# Results for crystals of space group I-42m: volume per atom and density

For 16 crystals of space group I-42m, the table gives the volume per atom and density. These are calculated values, obtained with PET-OMAD-S in UPET. The mean atomic mass is not a result of the calculations. It follows directly from the formula.

```
crystal,volume per atom (Å³),density (g/cm³),mean atomic mass (u)
Li3AsTe4,29.5,4.26,76
BaSrPb2S6,27.9,4.94,83
Cu2HgSnSe4,24.1,6.56,95
CdCu2SnSe4,24.0,5.83,84
Ga2CuAgSe4,22.9,5.68,78
VCu3Se4,20.2,5.73,70
Hf3SnS8,20.1,6.28,76
Hf3TiS8,19.6,5.94,70
NbCu3S4,18.1,4.73,51
VCu3S4,17.2,4.46,46
BaSrZr2O6,14.1,5.91,50
AlGaIn2N4,13.1,6.08,48
SrTi2PbO6,11.9,6.79,49
VCu3O4,11.3,5.64,38
Zr3TiO8,10.9,5.71,37
HfTi3O8,10.0,6.22,38
```

Of all the crystals listed, Li3AsTe4 has the largest volume per atom (29.5 Å³) and HfTi3O8 the smallest (10.0 Å³). There is a tendency for the volume per atom and the mean atomic mass to rise together, so a larger volume per atom usually comes with a higher mean atomic mass. One exception is Li3AsTe4, with a volume per atom of 29.5 Å³ and a mean atomic mass of 76 u, compared with CdCu2SnSe4, with a volume per atom of 24.0 Å³ and a mean atomic mass of 84 u. Its volume per atom is larger, but its mean atomic mass is lower. VCu3S4 and SrTi2PbO6 also go against the tendency. The volume per atom of VCu3S4 is larger (17.2 Å³ against 11.9 Å³), but its mean atomic mass (46 u) is lower than that of SrTi2PbO6 (49 u). Along VCu3O4 11.3 Å³, VCu3S4 17.2 Å³, VCu3Se4 20.2 Å³, where one element moves down its group and the rest stays the same, the volume per atom goes up at every step. Averaged over the 5 crystals that contain oxygen, the volume per atom is 11.6 Å³. For the rest of the table it is 21.5 Å³.

Keep in mind that such calculations say nothing about whether every one of these crystals can be made, and some are known only from theory.